Memo on density and mean nearest-neighbour distance of crystals of space group F-43m

I ran PBE calculations in CP2K for 9 crystals of space group F-43m and collected their density and mean nearest-neighbour distance in the table below. I derived the mean atomic mass from each formula. It is not an output of the calculations.

```
crystal,density (g/cm³),mean atomic mass (u),mean nearest-neighbour distance (Å)
Li4FeF7,2.4,18.05,1.875
InBSF4,4.1,33.38,1.874
InBSeF4,4.5,40.08,1.897
NaLaHfTiO6,6.3,48.43,2.135
TiAlAgPd,7.5,72.28,2.751
Li2AuGe,7.7,70.87,2.704
TiGaAgPd,8.6,82.97,2.753
TiInAgPd,8.9,94.24,2.841
InAuPdSb,10.6,134.99,3.017
```

In general, a larger mean nearest-neighbour distance goes with a higher mean atomic mass in this set, with some exceptions. An example against the trend: Li4FeF7 has a larger mean nearest-neighbour distance than InBSF4, 1.875 Å compared with 1.874 Å, and still a lower mean atomic mass, 18.05 u compared with 33.38 u. In TiAlAgPd 2.751 Å, TiGaAgPd 2.753 Å, TiInAgPd 2.841 Å, where a single element is replaced by the next one down its group each time, the mean nearest-neighbour distance increases throughout.

Measured volumes are usually slightly smaller than those from PBE, so measured densities are usually slightly higher.